Films with (11-20) faces: calculated ionisation energy, band gap, surface energy and electron affinity

For 18 films with (11-20) faces, the ionisation energy, band gap, surface energy and electron affinity were calculated with PBE using GPAW 26.7.0 with local orbitals, and the values are given below.

| crystal | crystal structure | film | ionisation energy (eV) | band gap (eV) | surface energy (J/m²) | electron affinity (eV) |
|---|---|---|---|---|---|---|
| NaInF4(11-20) | R-3m | 5.8 Å | 8.9 | 4.318 | 0.4 | 4.545 |
| In2AsN(11-20) | P3m1 | 5.9 Å | 4.9 | 0.360 | 0.4 | 4.512 |
| AlInSbP(11-20) | P3m1 | 6.4 Å | 4.8 | 0.345 | 0.4 | 4.455 |
| CdHgSeS(11-20) | R3m | 6.5 Å | 5.6 | 1.204 | 0.3 | 4.397 |
| In2SbP(11-20) | R3m | 6.7 Å | 4.8 | 0.467 | 0.4 | 4.290 |
| Mg2PBr(11-20) | R3m | 12.7 Å | 5.2 | 0.963 | 0.4 | 4.195 |
| GaSb(11-20) | wurtzite | 6.6 Å | 4.8 | 0.603 | 0.4 | 4.180 |
| Cd3Te2Se(11-20) | P3m1 | 6.9 Å | 5.4 | 1.484 | 0.3 | 3.902 |
| LiGaS2(11-20) | R3m | 9.0 Å | 5.8 | 1.920 | 0.3 | 3.889 |
| Si3Ge2SnC2(11-20) | P3m1 | 3.6 Å | 4.6 | 0.726 | 0.6 | 3.849 |
| GeSnTeS(11-20) | R3m | 8.3 Å | 4.7 | 0.921 | 0.3 | 3.762 |
| Ga2InSb2As(11-20) | P3m1 | 8.8 Å | 4.6 | 0.805 | 0.4 | 3.757 |
| HgCdSe2(11-20) | P3m1 | 4.4 Å | 5.6 | 1.891 | 0.2 | 3.733 |
| GeSnSe2(11-20) | R3m | 4.1 Å | 4.7 | 1.106 | 0.2 | 3.595 |
| GaAs(11-20) | wurtzite | 4.1 Å | 5.4 | 1.852 | 0.4 | 3.514 |
| Mg2SeS(11-20) | P3m1 | 12.5 Å | 6.4 | 2.928 | 0.5 | 3.488 |
| GaCuSeS(11-20) | P3m1 | 3.9 Å | 5.1 | 1.661 | 0.2 | 3.405 |
| CuCl(11-20) | wurtzite | 7.6 Å | 4.3 | 1.305 | 0.1 | 3.043 |

The band gap ranges from 0.345 eV for AlInSbP(11-20) to 4.318 eV for NaInF4(11-20). Where the band gap is larger, the ionisation energy is mostly higher too. An exception is found in CuCl(11-20) and In2AsN(11-20): the band gap of CuCl(11-20) is larger (1.305 eV against 0.360 eV), yet its ionisation energy is lower (4.3 eV against 4.9 eV). A mean band gap of 0.555 eV is found for the 4 crystals that contain antimony, compared with 1.617 eV for the rest.